Below are minimum direct gap, mean nearest-neighbour distance and density of 10 crystals that contain titanium. They come from LDA calculations run in CP2K.

\begin{tabular}{lrrrr}
\hline
crystal & structure & minimum direct gap (eV) & mean nearest-neighbour distance (Å) & density (g/cm³) \\
\hline
TiPb3O6 & P4/mmm & 0.843 & 2.119 & 9.8 \\
TiSn3O6 & P4/mmm & 1.152 & 2.101 & 6.8 \\
TiZnO3 & Imma & 1.894 & 1.915 & 5.5 \\
CaTiO3 & R-3 & 3.739 & 1.945 & 3.9 \\
TiHgO3 & Imma & 1.388 & 1.995 & 8.9 \\
ZrTiPb2O6 & Pmm2 & 2.187 & 2.014 & 8.2 \\
ZrTiO4 & P2/c & 2.791 & 1.930 & 4.5 \\
TiO2 & P6\_422 & 3.516 & 1.792 & 2.3 \\
ZrTiO4 & Cmmm & 2.225 & 1.968 & 5.0 \\
Cs4TiSe4 & P-43m & 2.129 & 2.894 & 4.4 \\
\hline
\end{tabular}

Of all entries, TiPb3O6 has the highest density (9.8 g/cm³). TiO2 has the lowest (2.3 g/cm³). Where the minimum direct gap is larger, the density is usually lower. ZrTiPb2O6 and TiZnO3 go against the tendency. The minimum direct gap is larger for ZrTiPb2O6, at 2.187 eV against 1.894 eV. Its density is still higher, at 8.2 g/cm³ against 5.5 g/cm³. The minimum direct gap hardly separates ZrTiPb2O6 (2.187 eV) from ZrTiO4 (Cmmm) (2.225 eV). The density does, at 8.2 g/cm³ and 5.0 g/cm³.